**Computed ionisation energy, minimum direct gap and electron affinity for films that contain nitrogen**

Here we collect the ionisation energy, minimum direct gap and electron affinity of 12 films that contain nitrogen. Every value was calculated with HSE06@PBE, using GPAW. The crystal structures had been relaxed beforehand with PBEsol.

| crystal | crystal structure | film | ionisation energy (eV) | minimum direct gap (eV) | electron affinity (eV) |
|---|---|---|---|---|---|
| Ca2BrN(11-20) | R-3m | 7.3 Å | 3.7 | 2.160 | 1.61 |
| AlGaPN(11-20) | – | 8 Å, N at the surface | 5.5 | 0.997 | 4.55 |
| AlIn2N3(100) | Cmc2_1 | 5.1 Å | 5.6 | 1.468 | 4.21 |
| AlBPN(11-20) | R3m | 7.9 Å | 5.6 | 2.176 | 3.86 |
| MgGeN2(100) | Pna2_1 | 13.7 Å | 5.8 | 2.749 | 3.06 |
| AlBN2(010) | Cm | 5.3 Å | 5.9 | 3.346 | 2.69 |
| AlIn3N4(11-20) | P3m1 | 5.1 Å | 5.9 | 1.411 | 4.53 |
| AlGa4N5(100) | I-4 | 14.1 Å | 6.3 | 0.775 | 5.55 |
| Ga3InN4(010) | Cm | 6.5 Å | 6.4 | 2.349 | 4.09 |
| Al2B3N5(100) | C2 | 6.3 Å | 6.6 | 4.744 | 1.92 |
| Si3N4(0001) | – | 7 Å, N at the surface | 6.7 | 3.345 | 3.34 |
| BN(110) | zinc blende | 3.8 Å | 7.2 | 2.137 | 5.24 |

Of all the crystals in the table, Al2B3N5(100) has the largest minimum direct gap at 4.744 eV, while AlGa4N5(100) has the smallest minimum direct gap at 0.775 eV. The minimum direct gap and the electron affinity mostly pull in opposite directions here: a larger minimum direct gap usually comes with a smaller electron affinity. Not all crystals follow this pattern. The minimum direct gap is larger for Si3N4(0001) (3.345 eV) than for Ca2BrN(11-20) (2.160 eV), whereas the electron affinity of Si3N4(0001) (3.34 eV) is larger than that of Ca2BrN(11-20) (1.61 eV). The 3 crystals that contain gallium have a mean minimum direct gap of 1.374 eV. The others average 2.615 eV.